# Table of bismuth-doped crystals that contain tin with their density of states near the Fermi level and substitution energy

For 8 bismuth-doped crystals that contain tin, the table gives density of states near the Fermi level and substitution energy. Everything in it was computed with HSE06 in the unnamed code.

```
crystal    crystal structure                      defect  DOS within 0.4 eV of the Fermi level (states/eV per atom)  substitution energy (eV)
IrSn2               fluorite  Bi-doped, cell of 24 atoms                                                      0.354                      0.64
CaRu4Sn6               I-42m  Bi-doped, cell of 33 atoms                                                      0.387                      0.21
Mo3Sn                  Pm-3n  Bi-doped, cell of 32 atoms                                                      0.459                      1.73
Ti5Sn3              P6_3/mcm  Bi-doped, cell of 32 atoms                                                      0.527                      0.58
Ir5Sn7                  I4mm  Bi-doped, cell of 36 atoms                                                      0.244                      0.61
GeSn2Te4                 P-1  Bi-doped, cell of 35 atoms                                                      0.306                      0.04
RhSn2                 I4/mcm  Bi-doped, cell of 24 atoms                                                      0.308                      0.65
LaNiAuSn2               Cmme  Bi-doped, cell of 30 atoms                                                      0.313                      0.34
```

Comparing the substitution energy with the density of states near the Fermi level across the table, there is no clear pattern. The density of states near the Fermi level ranges from 0.244 states/eV per atom for Bi-doped Ir5Sn7 up to 0.527 states/eV per atom for Bi-doped Ti5Sn3. Defect energies are for neutral defects, with atoms exchanged with the pure elements.